### Calculated surface energy, mean nearest-neighbour distance and work function for films that contain germanium

Listed below are the surface energy, mean nearest-neighbour distance and work function of 12 films that contain germanium, as calculated with PBE in CP2K.

| crystal | crystal structure | film | surface energy (J/m²) | mean nearest-neighbour distance (Å) | work function (eV) |
|---|---|---|---|---|---|
| Cu2GeSe3(010) | Imm2 | 11.9 Å | 0.244 | 2.392 | 4.78 |
| RhGe(11-20) | wurtzite | 5.6 Å | 0.527 | 2.468 | 4.29 |
| PtGe2(010) | Pnnm | 9.3 Å | 1.117 | 2.516 | 4.68 |
| TiGe2(001) | Fddd | 4.4 Å | 1.310 | 2.608 | 4.04 |
| NiRuGe2(100) | P2_1 | 9.4 Å | 1.396 | 2.440 | 4.49 |
| PdIrGe(100) | P4/nmm | 7.8 Å | 1.397 | 2.497 | 4.83 |
| TaGe2(0001) | P6_222 | 4.5 Å | 1.553 | 2.649 | 4.21 |
| RuGe(001) | P2_13 | 9.7 Å | 1.608 | 2.489 | 4.65 |
| TiTaSiGe(100) | Pmn2_1 | 3.5 Å | 1.701 | 2.579 | 4.01 |
| GeO2(001) | I4_1/amd | 11.4 Å | 1.757 | 1.911 | 6.90 |
| WSiGe(001) | Cmcm | 6.9 Å | 1.877 | 2.544 | 4.53 |
| TaSiGe(0001) | P3_212 | 11.1 Å | 2.040 | 2.593 | 4.49 |

Of all crystals here, TiTaSiGe(100) comes out with the smallest work function, 4.01 eV. At the other end is GeO2(001), with 6.90 eV. The mean nearest-neighbour distance and the work function tend to move in opposite directions: where the mean nearest-neighbour distance is larger, the work function is usually smaller. PtGe2(010) and NiRuGe2(100) go against this tendency. With a mean nearest-neighbour distance of 2.516 Å, PtGe2(010) is above NiRuGe2(100) (2.440 Å), while the work function of PtGe2(010), 4.68 eV, is larger than that of NiRuGe2(100), 4.49 eV.